# Lattice parameter a and minimum optical phonon frequency of crystals with the half-Heusler structure

The table below lists the lattice parameter a and minimum optical phonon frequency of 11 crystals with the half-Heusler structure, all calculated with PBE in SIESTA.

<table>
<tr><th>crystal</th><th>a (Å)</th><th>min. optical phonon at Γ (cm⁻¹)</th></tr>
<tr><td>HfNF</td><td>5.19</td><td>265.03</td></tr>
<tr><td>AlNiCu</td><td>5.58</td><td>215.44</td></tr>
<tr><td>PdMoSi</td><td>5.93</td><td>197.78</td></tr>
<tr><td>MnAuSi</td><td>6.02</td><td>190.31</td></tr>
<tr><td>NiSiAs</td><td>5.72</td><td>188.25</td></tr>
<tr><td>NiPtSi</td><td>5.63</td><td>182.06</td></tr>
<tr><td>AlCuRu</td><td>5.81</td><td>179.66</td></tr>
<tr><td>FeSiAs</td><td>5.59</td><td>171.32</td></tr>
<tr><td>HfPtGe</td><td>6.19</td><td>166.96</td></tr>
<tr><td>InAuPd</td><td>6.38</td><td>102.45</td></tr>
<tr><td>HfAgSn</td><td>6.71</td><td>93.59</td></tr>
</table>

In general, the lattice parameter a goes down as the minimum optical phonon frequency goes up, although not in every case. PdMoSi and FeSiAs depart from this pattern. The minimum optical phonon frequency is higher for PdMoSi (197.78 cm⁻¹) than for FeSiAs (171.32 cm⁻¹), yet the lattice parameter a of PdMoSi, at 5.93 Å, is larger than the 5.59 Å found for FeSiAs. Looking at the lattice parameter a, the two ends are HfAgSn (6.71 Å) and HfNF (5.19 Å).